The 7 crystals of space group P6_222 in the table below were treated with r2SCAN in the unnamed plane-wave code, and their calculated density and volume per atom are listed. The mean atomic mass is not a calculated quantity but follows directly from the chemical formula.

```json
[
  {"crystal": "WGe2", "density (g/cm³)": 12.09, "volume per atom (Å³)": 15.067, "mean atomic mass (u)": 109.70},
  {"crystal": "CO2", "density (g/cm³)": 3.04, "volume per atom (Å³)": 8.023, "mean atomic mass (u)": 14.67},
  {"crystal": "WAs2", "density (g/cm³)": 11.40, "volume per atom (Å³)": 16.196, "mean atomic mass (u)": 111.23},
  {"crystal": "WSi2", "density (g/cm³)": 9.96, "volume per atom (Å³)": 13.337, "mean atomic mass (u)": 80.00},
  {"crystal": "NbPb2", "density (g/cm³)": 12.13, "volume per atom (Å³)": 23.152, "mean atomic mass (u)": 169.10},
  {"crystal": "TaGe2", "density (g/cm³)": 11.26, "volume per atom (Å³)": 16.031, "mean atomic mass (u)": 108.74},
  {"crystal": "WSn2", "density (g/cm³)": 12.00, "volume per atom (Å³)": 19.429, "mean atomic mass (u)": 140.42}
]
```

Crystals with a higher mean atomic mass generally have a larger volume per atom as well. The comparison of WGe2 with TaGe2 runs counter to this trend. Although WGe2 has the higher mean atomic mass of the two (109.70 u against 108.74 u), its volume per atom is smaller (15.067 Å³ against 16.031 Å³). Values of the volume per atom range from 8.023 Å³ for CO2 to 23.152 Å³ for NbPb2.